**Calculated density and band gap for crystals of three elements**

We calculated density and band gap for 12 crystals of three elements. The method was LDA and the program was the unnamed code. The results are collected in the table below. Unlike the other columns, the mean atomic mass was not computed. It is simply read off from the formula.

| crystal | structure | mean atomic mass (u) | density (g/cm³) | band gap (eV) |
|---|---|---|---|---|
| Sr2MgAl3 | P6_3/mmc | 46.75 | 3.3 | 0.00 |
| Ti2AlC | P6_3/mmc | 33.68 | 4.2 | 0.00 |
| ZnGeP2 | chalcopyrite | 49.99 | 4.3 | 1.00 |
| GaGeTe | R-3m | 89.98 | 5.6 | 0.03 |
| ScGa7N8 | Fmm2 | 40.32 | 6.1 | 1.50 |
| SrAgO3 | cubic perovskite | 48.70 | 6.5 | 0.00 |
| CaPd3O4 | Pm-3n | 52.92 | 7.7 | 0.00 |
| LaIrSi3 | I4mm | 83.08 | 7.9 | 0.00 |
| SrRu2As2 | I4/mmm | 87.92 | 7.9 | 0.00 |
| BaRh2As2 | I4/mmm | 98.60 | 8.1 | 0.00 |
| SrPt4Ge12 | Im-3 | 102.32 | 9.2 | 0.00 |
| LaPt4Ge12 | Im-3 | 105.34 | 9.5 | 0.00 |

LaPt4Ge12 has the highest density in the table, 9.5 g/cm³. At the other end, Sr2MgAl3 has the lowest density, 3.3 g/cm³. Most crystals with a higher mean atomic mass also have a higher density. This is a tendency, not a strict rule. GaGeTe and CaPd3O4 go against this tendency. GaGeTe has the higher mean atomic mass of the two (89.98 u and 52.92 u), but its density of 5.6 g/cm³ is lower than that of CaPd3O4, which is 7.7 g/cm³. At first sight it is odd that GaGeTe is less dense than CaPd3O4, since its atoms are heavier. The volume per atom explains it. It is 26.5 Å³ for GaGeTe and 11.4 Å³ for CaPd3O4. Because density is mass over volume, this difference outweighs the larger mass.